For 9 sheets that contain sulfur we calculated the band gap, ionisation energy and electron affinity with HSE06@PBE in GPAW 26.7.0, and the table collects those values. We took the structures as relaxed with PBE+D3(BJ) and then ran the calculations on them.

```
crystal                   form  band gap (eV)  ionisation energy (eV)  electron affinity (eV)
Hf4Se5S3              2 layers          1.377                   6.093                     4.7
Bi2S3       parallel, S over S          1.556                   6.632                     5.1
In2S3                 2 layers          1.587                   7.360                     5.8
HfPtS4                2 layers          1.639                   6.552                     4.9
GaIn3Se3S             2 layers          1.744                   6.080                     4.3
Re3S4Cl               2 layers          2.097                   7.105                     5.0
Ga3SeS2               2 layers          2.595                   6.179                     3.6
Li3AlGa2S6            2 layers          3.308                   7.495                     4.2
SiS2              single layer          4.389                   7.200                     2.8
```

For band gap, the two ends are SiS2 at 4.389 eV and Hf4Se5S3 at 1.377 eV. If you sort by band gap, the electron affinity mostly goes down, so a larger band gap tends to come with a smaller electron affinity. Against the trend, In2S3 has a larger band gap than Hf4Se5S3, 1.587 eV against 1.377 eV, and an electron affinity that is larger, 5.8 eV against 4.7 eV.